**Computed band gaps across crystals that contain oxygen**

Collected here are the band gaps of 10 crystals that contain oxygen, as obtained from HSEsol calculations in the unnamed plane-wave code. All calculations start from structures relaxed earlier with r2SCAN. Unlike the other columns, the mean atomic mass is not calculated but follows directly from the formula.

| crystal | structure | band gap (eV) | mean atomic mass (u) |
|---|---|---|---|
| La2ScAlO6 | P4/mmm | 4.3 | 45 |
| In2CuO4 | spinel | 0.0 | 51 |
| Ta2O5 | I4/mmm | 3.0 | 63 |
| TiNbMn2O8 | Cmmm | 0.0 | 32 |
| LiTiSnBiO6 | R3 | 3.4 | 48 |
| Nb2O5 | I4/mmm | 2.3 | 38 |
| Nb2O5 | Pmmn | 3.7 | 38 |
| TiFeO3 | R-3 | 1.7 | 30 |
| Ba6Ni5O15 | R32 | 2.4 | 52 |
| TiZnO3 | R-3 | 4.7 | 32 |

As far as this table shows, the mean atomic mass cannot be told from the band gap.